**Density and volume per atom of crystals that contain nitrogen**

We calculated density and volume per atom for 11 crystals that contain nitrogen. All values come from rSCAN calculations carried out in VASP 6.6.1.

```
crystal,structure,density (g/cm³),volume per atom (Å³)
ZnGeN2,P3m1,6.0,11.530
Al2InAs2N,I-4m2,4.8,19.053
ScAl2InN4,P2/m,5.5,10.091
Ga3In2Sb3N8,Pm,6.3,14.978
Hf2Ti3N5,I4/mmm,9.1,10.406
Zr2Hf3N5,R-3m,11.2,11.677
NbCrCN,P3m1,7.2,9.819
NbN,I4_1md,8.0,11.050
InN,WC type,8.2,13.068
ZrN,NiAs type,7.0,12.499
BaSrH3NO6,P-6,3.8,12.155
```

No clear connection between volume per atom and density can be seen among these crystals. To obtain the density in g/cm³, the mean atomic mass in u is divided by the volume per atom in Å³, and the result is multiplied by 1.6605.